Results for crystals with the Heusler structure: lattice parameter a and density

For 9 crystals with the Heusler structure we calculated the lattice parameter a and density with PBEsol in Quantum ESPRESSO, and the results are in the table below. The mean atomic mass column is taken from the formula rather than from the calculations.

\begin{tabular}{lrrr}
\hline
crystal & mean atomic mass (u) & a (Å) & density (g/cm³) \\
\hline
Y2ZnCu & 76.68 & 6.9377 & 6.10 \\
TiAlNi2 & 48.06 & 5.8258 & 6.46 \\
NbAlFe2 & 57.89 & 5.8467 & 7.70 \\
CoCu2Sn & 76.18 & 5.9708 & 9.51 \\
TiNbRu2 & 85.73 & 6.1867 & 9.62 \\
CoAg2Sn & 98.35 & 6.4105 & 9.92 \\
Al2CoIr & 76.28 & 5.8346 & 10.20 \\
CoAu2Sn & 142.90 & 6.4326 & 14.26 \\
CuAgAu2 & 141.34 & 6.2971 & 15.04 \\
\hline
\end{tabular}

- Y2ZnCu comes out with the largest lattice parameter a, at 6.9377 Å, while TiAlNi2 has the smallest lattice parameter a, at 5.8258 Å.
- On the whole, the mean atomic mass and the lattice parameter a go up together: a higher mean atomic mass tends to come with a larger lattice parameter a.
- CuAgAu2 and Y2ZnCu do not follow this. The mean atomic mass of CuAgAu2 is higher (141.34 u versus 76.68 u), but its lattice parameter a of 6.2971 Å is smaller than the 6.9377 Å of Y2ZnCu.
- In the series CoCu2Sn 5.9708 Å, CoAg2Sn 6.4105 Å, CoAu2Sn 6.4326 Å, only one element changes, moving down a group, and the lattice parameter a goes up every time.
- The 3 crystals that contain aluminium have a mean lattice parameter a of 5.8357 Å, the others one of 6.3726 Å.